**Volume per atom and density across a set of crystals that contain tungsten**

Using VASP 6.6.1 at the PBE level, we computed the volume per atom and density of 16 crystals that contain tungsten. The table collects these results. Unlike the other values, the mean atomic mass needs no calculation beyond the formula.

| crystal | structure | volume per atom (Å³) | mean atomic mass (u) | density (g/cm³) |
|---|---|---|---|---|
| WMo2C3 | P-6m2 | 10.46 | 68.63 | 10.9 |
| Co2Ru4WMo | P-6m2 | 13.75 | 100.24 | 12.1 |
| TiW4 | R-3m | 16.05 | 156.65 | 16.2 |
| WGeO5 | Pmc2_1 | 14.86 | 48.07 | 5.4 |
| Nb2W4Mo | Fmm2 | 16.56 | 145.30 | 14.6 |
| K2NaWF6 | Fm-3m | 16.15 | 39.90 | 4.1 |
| Al3IrW | I4mm | 14.71 | 91.40 | 10.3 |
| Ba2CuWO6 | I4/m | 13.91 | 61.80 | 7.4 |
| Ta4W2CN5 | Pm | 11.44 | 97.79 | 14.2 |
| WMoSi3Ge | P4mm | 14.08 | 72.78 | 8.6 |
| ZrTiWN3 | P3m1 | 10.60 | 60.83 | 9.5 |
| WPb2 | P6_222 | 22.79 | 199.41 | 14.5 |
| W2MoSi4Ge2 | Cm | 14.24 | 80.14 | 9.3 |
| HfWMo2N4 | C2/m | 10.57 | 76.28 | 12.0 |
| WPbO4 | P2_1/c | 15.82 | 75.84 | 8.0 |
| Ti2WMoCN | Imm2 | 12.70 | 66.92 | 8.8 |

No crystal in the table exceeds TiW4 in density (16.2 g/cm³), and none falls below K2NaWF6 (4.1 g/cm³). In most cases, the crystal with the higher density also has the higher mean atomic mass.

A counterexample is found in ZrTiWN3 and WPbO4: 9.5 g/cm³ against 8.0 g/cm³ in density, so ZrTiWN3 has the higher density, but 60.83 u against 75.84 u in mean atomic mass, so its mean atomic mass is lower. WPbO4 ends up less dense than ZrTiWN3 even with the heavier atoms. The volume per atom settles it: 15.82 Å³ for WPbO4 against 10.60 Å³ for ZrTiWN3. Since density is just mean atomic mass divided by volume per atom, that difference in volume is the whole reason. If we take only the 3 crystals that contain oxygen, we find a mean density of 6.9 g/cm³, compared with 11.2 g/cm³ for all others. A calculation like this cannot show that a crystal can be made, and some of the crystals listed have so far existed only on paper.